A data brief on point defects in crystals that contain gold: defect formation energy and maximum gap near the Fermi level

We calculated the defect formation energy and maximum gap near the Fermi level of 9 point defects in crystals that contain gold with PBEsol, using GPAW. The results are summarized in the table.

| crystal | crystal structure | defect | defect formation energy (eV) | max. gap near the Fermi level (eV) |
|---|---|---|---|---|
| Na3AuS2 | R-3c | Li interstitial, cell of 25 atoms | 0.7 | 2.2 |
| Cs4Au6S5 | P31m | Au vacancy, cell of 29 atoms | 1.2 | 2.1 |
| RbAuSe | Cmcm | Rb-on-Au antisite, +1.5% biaxial strain in the (001) plane, cell of 24 atoms | -0.3 | 1.6 |
| Cs6CuAuO2 | P-6m2 | Cs vacancy (site 2 of 2), cell of 29 atoms | 2.3 | 1.5 |
| NaAuO2 | Cmcm | Au vacancy, cell of 31 atoms | 3.0 | 0.9 |
| AgAuO | Cmme | Ag vacancy, cell of 23 atoms | 0.3 | 0.7 |
| Au3PS3 | R3c | S-on-P antisite, cell of 28 atoms | 1.3 | 0.6 |
| Y3Au3Sb4 | I-43d | Y vacancy, cell of 39 atoms | 4.4 | 0.5 |
| CuAuO | Cmme | Cu vacancy, cell of 23 atoms | 0.1 | 0.2 |

There is no clear connection between the maximum gap near the Fermi level and the defect formation energy of these crystals. The defects here carry no charge, and the energies assume exchange of atoms with the pure elements.